Calculations with PBEsol in Elk 10.4.9 have given us the density of states near the Fermi level and Fermi velocity of 12 crystals that contain copper, which are set out in the table below. The structures used here were relaxed beforehand with PBE. The mean atomic mass depends only on the formula, so it is not an outcome of the calculations.

```json
[
  {"crystal": "Al2Cu (Immm)", "DOS within 0.2 eV of the Fermi level (states/eV per atom)": 0.358, "mean Fermi velocity (×10⁵ m/s)": 10.5, "mean atomic mass (u)": 39.17},
  {"crystal": "InNiCu2 (F-43m)", "DOS within 0.2 eV of the Fermi level (states/eV per atom)": 0.440, "mean Fermi velocity (×10⁵ m/s)": 8.0, "mean atomic mass (u)": 75.15},
  {"crystal": "ZnCuO2 (P4/mmm)", "DOS within 0.2 eV of the Fermi level (states/eV per atom)": 0.379, "mean Fermi velocity (×10⁵ m/s)": 4.5, "mean atomic mass (u)": 40.23},
  {"crystal": "Zn2NiCu (Pmmm)", "DOS within 0.2 eV of the Fermi level (states/eV per atom)": 0.413, "mean Fermi velocity (×10⁵ m/s)": 6.5, "mean atomic mass (u)": 63.25},
  {"crystal": "CuS (P4_2/mmc)", "DOS within 0.2 eV of the Fermi level (states/eV per atom)": 0.393, "mean Fermi velocity (×10⁵ m/s)": 6.2, "mean atomic mass (u)": 47.80},
  {"crystal": "ScInCu2 (Heusler)", "DOS within 0.2 eV of the Fermi level (states/eV per atom)": 0.386, "mean Fermi velocity (×10⁵ m/s)": 6.1, "mean atomic mass (u)": 71.72},
  {"crystal": "Cu2AuSn (Heusler)", "DOS within 0.2 eV of the Fermi level (states/eV per atom)": 0.278, "mean Fermi velocity (×10⁵ m/s)": 10.5, "mean atomic mass (u)": 110.69},
  {"crystal": "AlCu (C2/m)", "DOS within 0.2 eV of the Fermi level (states/eV per atom)": 0.307, "mean Fermi velocity (×10⁵ m/s)": 9.6, "mean atomic mass (u)": 45.26},
  {"crystal": "FeCu2 (fluorite)", "DOS within 0.2 eV of the Fermi level (states/eV per atom)": 0.894, "mean Fermi velocity (×10⁵ m/s)": 3.3, "mean atomic mass (u)": 60.98},
  {"crystal": "AlNiCu2 (F-43m)", "DOS within 0.2 eV of the Fermi level (states/eV per atom)": 0.414, "mean Fermi velocity (×10⁵ m/s)": 7.9, "mean atomic mass (u)": 53.19},
  {"crystal": "Al2CuAg (Cm)", "DOS within 0.2 eV of the Fermi level (states/eV per atom)": 0.326, "mean Fermi velocity (×10⁵ m/s)": 9.9, "mean atomic mass (u)": 56.34},
  {"crystal": "TaCu (R-3m)", "DOS within 0.2 eV of the Fermi level (states/eV per atom)": 0.771, "mean Fermi velocity (×10⁵ m/s)": 5.3, "mean atomic mass (u)": 122.25}
]
```

On average, the Fermi velocity is 9.5 ×10⁵ m/s among the 4 crystals that contain aluminium, compared with 6.3 ×10⁵ m/s among the rest of the table. In most cases, the crystals whose density of states near the Fermi level is higher are those whose Fermi velocity is lower. This tendency does not hold everywhere. InNiCu2 has a higher density of states near the Fermi level than ZnCuO2 (0.440 states/eV per atom against 0.379 states/eV per atom), yet its Fermi velocity of 8.0 ×10⁵ m/s is higher than the 4.5 ×10⁵ m/s of ZnCuO2. AlNiCu2 and ScInCu2 form a further exception: AlNiCu2 has the higher density of states near the Fermi level of the two (0.414 states/eV per atom against 0.386 states/eV per atom), yet its Fermi velocity of 7.9 ×10⁵ m/s is higher than the 6.1 ×10⁵ m/s of ScInCu2.